### Minimum direct gap and formation energy computed for crystals that contain cadmium

Below are the minimum direct gap and formation energy of 10 crystals that contain cadmium. The calculations used PBEsol as implemented in GPAW 26.7.0.

| crystal | structure | minimum direct gap (eV) | formation energy (eV/atom) |
|---|---|---|---|
| ZnCdGeO4 | Imma | 0.9 | −1.4898 |
| MgCdTe2 | I-42d | 1.5 | −0.5973 |
| Cd2SeS | Pmc2_1 | 0.7 | −0.5996 |
| Zn3Cd3SeS5 | P3m1 | 0.6 | −0.6739 |
| CdP2O6 | C2/m | 3.4 | −1.7242 |
| MgCd3Sn4O8 | P3m1 | 0.9 | −1.2516 |
| CdCl2 | rutile | 2.5 | −1.1153 |
| Mg3CdO4 | C2/m | 2.7 | −2.2874 |
| CdHgS2 | Cm | 0.2 | −0.4300 |
| KCdCl3 | cubic perovskite | 2.6 | −1.4660 |

There is a tendency for the formation energy to be lower when the minimum direct gap is larger. CdCl2 and ZnCdGeO4 run counter to this tendency. The minimum direct gap of CdCl2 (2.5 eV) exceeds that of ZnCdGeO4 (0.9 eV), whereas the formation energy of CdCl2 (−1.1153 eV/atom) is higher than that of ZnCdGeO4 (−1.4898 eV/atom).